# Crystals of space group P3m1 that contain sulfur: band gaps

What follows are calculated band gaps for 16 crystals of space group P3m1 that contain sulfur. I did the calculations in GPAW 26.7.0 at the PBE level. The atomic positions and cells were taken from a prior r2SCAN relaxation. The mean atomic mass I list is simply worked out from the formula of each crystal. One caveat: calculations of this sort cannot confirm that every crystal here can be made, and some are only known on paper.

```
crystal     mean atomic mass (u)  band gap (eV)
Mg2SeS                        40            2.7
MgCdSeS                       62            1.7
Mg3Cd3SeS5                    54            1.6
MgZnCd2S4                     55            1.5
Mg3HgS4                       50            1.4
MgCd2SnS4                     62            1.2
Mg2Zn3HgS6                    53            1.0
Zn3HgS4                       66            0.9
Cd2SeS                        84            0.7
Hg2SeS                       128            0.0
ZrHfTiS6                      57            0.0
Zn3Hg3Te5S                   122            0.0
ZnHgTeS                      106            0.0
CdHgTeS                      118            0.0
Cd3Hg3SeS5                    98            0.0
Hg6SeS5                      120            0.0
```

I see a general trend: a higher mean atomic mass usually comes with a smaller band gap. Compare MgCdSeS with Mg2Zn3HgS6. The mean atomic mass of MgCdSeS is 62 u, that of Mg2Zn3HgS6 53 u, but the band gap of MgCdSeS, 1.7 eV, is larger than that of Mg2Zn3HgS6, 1.0 eV. Cd2SeS is another exception: its mean atomic mass is higher than that of ZrHfTiS6 (84 u against 57 u), yet its band gap is larger (0.7 eV against 0.0 eV).